### Band gaps of crystals that contain sulfur

We ran HSE06 calculations in VASP 6.6.1 for 10 crystals that contain sulfur. The table shows the resulting band gaps. Before these calculations, all structures had been relaxed with rev-vdW-DF2. The mean atomic mass follows directly from each formula.

```
crystal     structure  band gap (eV)  mean atomic mass (u)
AlSiS            R-3m          1.580                    29
CrS2            Fd-3m          0.000                    39
ZrHfVS6          P3m1          0.283                    57
MnPtS4           P2/m          0.000                    63
Ge4TeSeS2          Pc          1.038                    70
Sn8SeS7          Fmm2          0.791                    78
Hf5Se7S3         P3m1          0.975                   103
Pb8SeS7          Fmm2          1.605                   123
Pt4Te3Se4S         Pm          0.000                   126
Pb8Se7S          Pmmm          0.834                   140
```

In these crystals, mean atomic mass and band gap do not appear to be related in any clear way.